Calculated values (PBEsol, GPAW) of the mean nearest-neighbour distance and elastic constant C12 are tabulated for 9 crystals of space group P3m1.

```
crystal	mean nearest-neighbour distance (Å)	C12 (GPa)
TaSi3C4	1.9197	117
Zn3HgSe2S2	2.4009	51
Zn2HgTe2S	2.5539	37
Al2GaSb3	2.6552	34
SrAlSnH	2.1899	33
GeSnSeS	2.6477	21
CsRbSnF6	2.2156	21
Ca2SbCl	2.8679	20
Ge2SnTe3	2.9084	18
```

- The elastic constant C12 ranges from 18 GPa for Ge2SnTe3 to 117 GPa for TaSi3C4.
- The elastic constant C12 and the mean nearest-neighbour distance tend to move in opposite directions.
- Al2GaSb3 and CsRbSnF6 run against this. Al2GaSb3 has the higher elastic constant C12 (34 GPa against 21 GPa), but its mean nearest-neighbour distance, 2.6552 Å, is larger than the 2.2156 Å of CsRbSnF6.
- A mean elastic constant C12 of 23 GPa is found for the 4 crystals that contain tin, against 52 GPa for the rest.